Calculated gap between filled and empty levels and maximum shift of a host atom for point defects in crystals that contain rubidium

Calculations with r2SCAN in the unnamed code give the gap between filled and empty levels and maximum shift of a host atom of the 11 point defects in crystals that contain rubidium shown in the table.

```
crystal	crystal structure	defect	gap between filled and empty levels (eV)	max. shift of a host atom (Å)
RbSn2AsBr2	P-6m2	Sn interstitial, cell of 25 atoms	0.000	1.986
RbAuIBr2	P-1	Rb interstitial, cell of 31 atoms	0.000	1.930
RbZn4As3	P4/mmm	As interstitial, cell of 33 atoms	0.000	1.102
Rb2SnBr3Cl3	Fmm2	Cl interstitial, cell of 37 atoms	0.614	0.494
RbTlTe	Pnma	Tl interstitial, cell of 25 atoms	0.000	0.429
RbZnF3	cubic perovskite	H interstitial, cell of 36 atoms	0.000	0.348
Rb2SnO2	P2_12_12_1	O vacancy (4-fold site), cell of 39 atoms	1.478	0.282
RbInS2	I4/mcm	S vacancy, cell of 31 atoms	1.801	0.239
Cs3RbF4	Pm-3m	F vacancy (next to 4 Cs and 2 Rb), cell of 31 atoms	0.576	0.173
ThRbCuS3	Cmcm	H interstitial, cell of 37 atoms	0.912	0.086
RbBe2BO3F2	R32	F vacancy, cell of 35 atoms	1.109	0.051
```

Crystals with a larger gap between filled and empty levels tend to have a smaller maximum shift of a host atom. An exception: the Cl interstitial in Rb2SnBr3Cl3 has a larger gap between filled and empty levels than the H interstitial in RbZnF3 (0.614 eV and 0.000 eV), but the maximum shift of a host atom of the Cl interstitial in Rb2SnBr3Cl3, 0.494 Å, is larger than that of the H interstitial in RbZnF3, 0.348 Å.